### The volume per atom and formation energy of crystals of space group C2

Using MACE-MPA-0 in MACE, the volume per atom and formation energy were calculated for 19 crystals of space group C2, and these values make up the table below.

```
crystal      volume per atom (Å³)  formation energy (eV/atom)
SnO2                       27.713                      -1.452
BaLaBiCl8                  27.100                      -2.028
GaInAs2                    26.692                      -0.283
Al5Sb2As2P                 24.973                      -0.358
Tl3Cu5O4                   18.965                      -0.549
Ga5As3N2                   18.323                      -0.208
ZrSiGe2O8                  18.054                      -2.415
Zr2Hf3SnO2                 17.855                      -1.408
In3Cu5O4                   16.446                      -0.547
HfSi2O6                    16.396                      -3.132
Ti2SiGe3                   15.538                      -0.440
TiTa2Si4Ge2                14.848                      -0.413
MgZn3Cd2O6                 13.759                      -1.605
W3Si5Ge                    13.657                      -0.212
Pd5PtC2                    13.619                       0.250
HfCdSi2O7                  12.611                      -2.881
CdSi2GeO7                  11.277                      -2.276
GaB6As                     10.785                       0.011
Al2B4P3N3                  10.610                      -0.290
```

The formation energy ranges from -3.132 eV/atom for HfSi2O6, which has the lowest formation energy, up to 0.250 eV/atom for Pd5PtC2, which has the highest formation energy. For these crystals, the volume per atom and the formation energy vary without any clear connection to each other. If the table is split into the 3 crystals that contain hafnium and the others, the mean formation energy is -2.474 eV/atom for the first group and -0.801 eV/atom for the second.